In SIESTA, with PBEsol+D3(BJ), the electron affinity, mean nearest-neighbour distance, band gap and surface energy were calculated for 6 films that contain indium, and the table reports the results.

```
crystal        crystal structure    film  electron affinity (eV)  mean nearest-neighbour distance (Å)  band gap (eV)  surface energy (J/m²)
In2PBr(100)               Pmn2_1   8.3 Å                    4.44                                2.613           0.30                  0.389
AlIn2Sb3(100)              I-4m2   4.6 Å                    3.64                                2.725           1.07                  0.660
In3SbP2(010)                Imm2  19.3 Å                    4.01                                2.582           0.46                  0.954
In2O3(0001)                 R-3c   9.6 Å                    5.61                                2.098           1.47                  1.586
AlInP2(11-20)                R3m   6.1 Å                    4.84                                2.397           0.52                  1.119
In2S3(11-20)                R-3c  13.1 Å                    5.68                                2.532           0.42                  0.871
```

Among these crystals, AlIn2Sb3(100) has the largest mean nearest-neighbour distance, at 2.725 Å, while In2O3(0001) has the smallest, at 2.098 Å. Crystals with a larger mean nearest-neighbour distance mostly have a lower surface energy. The tendency does not hold for AlIn2Sb3(100) and In2PBr(100). Of the two, AlIn2Sb3(100) has the larger mean nearest-neighbour distance (2.725 Å against 2.613 Å), while its surface energy is higher: 0.660 J/m² against 0.389 J/m².